## Overview of maximum atomic spin moments in crystals that contain cobalt

This table collects calculated maximum atomic spin moments for 17 crystals that contain cobalt. The calculations used PBE and were carried out in GPAW. All structures had previously been relaxed with PBEsol. No calculation is needed for the mean atomic mass, which is fixed by the formula. Some of these crystals exist only on paper. Calculations of this kind do not tell whether all of them can be made.

| crystal | structure | mean atomic mass (u) | max. spin moment of an atom (μB) |
|---|---|---|---|
| HfCo2Pt2 | I4/mmm | 137 | 1.641 |
| Fe2Co3Pt3 | P-4m2 | 109 | 2.887 |
| Co2RhIr | P3m1 | 103 | 1.733 |
| CoCuAg2 | P4mm | 85 | 1.634 |
| AlCoNiIr | Pmmm | 84 | 1.084 |
| Co6Ir | P-3m1 | 78 | 1.690 |
| Ba2CoHgO4 | P4/mmm | 75 | 1.591 |
| Co6Pd | P-3m1 | 66 | 1.773 |
| Co6NiPd | Pm | 65 | 1.739 |
| Fe3Co2Ni3 | Pm | 58 | 2.489 |
| Co4SiGe | Pmc2_1 | 56 | 0.471 |
| TiVCo6N2 | Fm-3m | 48 | 1.464 |
| TiNbAl3Co | Amm2 | 47 | 0.736 |
| Cs2LiCoF6 | R-3m | 45 | 3.093 |
| Al2CoCu | P3m1 | 44 | 1.737 |
| Li2CoCl4 | Cmmm | 31 | 2.444 |
| LiCo3O6 | C2/m | 28 | 0.536 |

The largest and smallest values of maximum atomic spin moment are found for Cs2LiCoF6 (3.093 μB) and Co4SiGe (0.471 μB) respectively. Knowing the maximum atomic spin moment of a crystal here says little about its mean atomic mass. Despite a similar maximum atomic spin moment of 1.641 μB for HfCo2Pt2 and 1.634 μB for CoCuAg2, the two differ in mean atomic mass: 137 u against 85 u.